For 13 crystals of space group I4/mmm that contain carbon, the lattice parameters a listed here were calculated with r2SCAN+SOC, using the unnamed code. The mean atomic mass in the table is not a result of the calculations but follows from the formula.

| crystal | a (Å) | mean atomic mass (u) |
|---|---|---|
| Hf2TaC3 | 3.24 | 95.7 |
| ZrHf2C3 | 3.30 | 80.7 |
| HfTa2C3 | 3.19 | 96.1 |
| Hf4CN2 | 4.53 | 107.7 |
| Ti3WC4 | 4.32 | 46.9 |
| Ti4CN2 | 4.23 | 33.1 |
| Hf2TiC3 | 3.22 | 73.5 |
| Zr4CN2 | 4.61 | 57.8 |
| Ge2BC2 | 3.55 | 36.0 |
| Ti3VC4 | 4.28 | 30.3 |
| Li2BC2 | 2.88 | 9.7 |
| Ti3MoC4 | 4.32 | 35.9 |
| Ga2BC2 | 3.30 | 34.9 |

Across these crystals, the mean atomic mass does not follow the lattice parameter a in any evident way. Averaged over the 3 crystals that contain nitrogen, the lattice parameter a comes to 4.46 Å, while the others average 3.56 Å.